The following data cover 10 crystals of space group Fmmm. Their density and mean nearest-neighbour distance were calculated with PBEsol, using VASP. Unlike the other values, the mean atomic mass is fixed by the formula and was not calculated.

```
crystal        density (g/cm³)  mean nearest-neighbour distance (Å)  mean atomic mass (u)
LaMg4                      2.9                                 3.02                  47.2
Cd3Br2Cl2F2                4.0                                 2.37                  67.3
SiSn                       4.3                                 2.51                  73.4
In2TeS                     5.8                                 2.81                  97.3
Mn4Al8Co2CuAu              6.6                                 2.52                  50.9
VZn3                       7.4                                 2.62                  61.8
Zn                         7.4                                 2.58                  65.4
CoNiB                      8.5                                 2.10                  42.8
GaCu5Hg2                  11.7                                 2.56                  98.6
W3Mo2                     15.8                                 2.72                 148.7
```

No clear pattern links the mean atomic mass to the mean nearest-neighbour distance in these data.